# Table of band gap, formation energy and lattice parameter a for crystals of space group R-3 that contain chlorine

Below are 6 crystals of space group R-3 that contain chlorine with their band gap, formation energy and lattice parameter a. Each value was calculated in VASP 6.6.1 with PBEsol.

| crystal | band gap (eV) | formation energy (eV/atom) | a (Å) |
|---|---|---|---|
| LiNbCl6 | 2.07 | -1.43 | 6.191 |
| LiMnCl3 | 1.91 | -1.37 | 6.289 |
| NaMnCl3 | 2.04 | -1.37 | 6.523 |
| TiZnCl6 | 1.73 | -1.36 | 6.005 |
| LiBiCl6 | 0.73 | -0.84 | 6.300 |
| LiAsCl6 | 1.20 | -0.79 | 6.090 |

The table shows a trend. Where the formation energy is higher, the band gap is mostly smaller. One exception is LiAsCl6. It has a higher formation energy than LiBiCl6 (-0.79 eV/atom against -0.84 eV/atom), but its band gap is larger (1.20 eV against 0.73 eV).